Computed mean nearest-neighbour distance, maximum zone-centre phonon frequency without LO shift and formation energy for crystals of space group R3m that contain germanium

Listed below are the mean nearest-neighbour distance, maximum zone-centre phonon frequency without LO shift and formation energy of 14 crystals of space group R3m that contain germanium, as calculated with PBEsol using Quantum ESPRESSO. Unlike the other columns, the mean atomic mass is not obtained from the calculations but from the formula of each crystal.

\begin{tabular}{lrrrr}
\hline
crystal & mean nearest-neighbour distance (Å) & mean atomic mass (u) & max. phonon at Γ, no LO shift (cm⁻¹) & formation energy (eV/atom) \\
\hline
GePbTeSe & 2.9130 & 121.60 & 152 & -0.291 \\
GeSnTeSe & 2.8499 & 99.48 & 165 & -0.261 \\
GeSe & 2.6622 & 75.80 & 126 & -0.247 \\
GeSnSeS & 2.7323 & 75.59 & 205 & -0.349 \\
Hf2GeN4 & 1.9711 & 69.38 & 823 & -1.127 \\
HfGeO3 & 1.9948 & 59.82 & 652 & -2.573 \\
CdGeN2 & 1.9247 & 53.26 & 814 & 0.211 \\
GeS & 2.5573 & 52.34 & 159 & -0.290 \\
SiGe & 2.3817 & 50.36 & 463 & 0.020 \\
ZrGeC2 & 2.0428 & 46.97 & 691 & 0.268 \\
ZnGeN2 & 1.8723 & 41.51 & 770 & -0.143 \\
SiGe4SnN8 & 1.9300 & 39.24 & 906 & -0.178 \\
NaGeNO & 1.8586 & 31.41 & 1011 & -0.217 \\
MgGeN2 & 1.8769 & 31.24 & 822 & -0.480 \\
\hline
\end{tabular}

The mean nearest-neighbour distances and maximum zone-centre phonon frequencies without LO shift in the table are broadly anticorrelated: crystals with a larger mean nearest-neighbour distance mostly show a lower maximum zone-centre phonon frequency without LO shift. Counter to this tendency, the maximum zone-centre phonon frequency without LO shift of Hf2GeN4 (823 cm⁻¹) is higher than that of ZnGeN2 (770 cm⁻¹), even though the mean nearest-neighbour distance of Hf2GeN4 is larger (1.9711 Å vs 1.8723 Å). The highest maximum zone-centre phonon frequency without LO shift in the table is found for NaGeNO, at 1011 cm⁻¹, and the lowest for GeSe, at 126 cm⁻¹. Averaged over the 4 crystals that contain selenium, the maximum zone-centre phonon frequency without LO shift is 162 cm⁻¹. For the other crystals, the average is 711 cm⁻¹.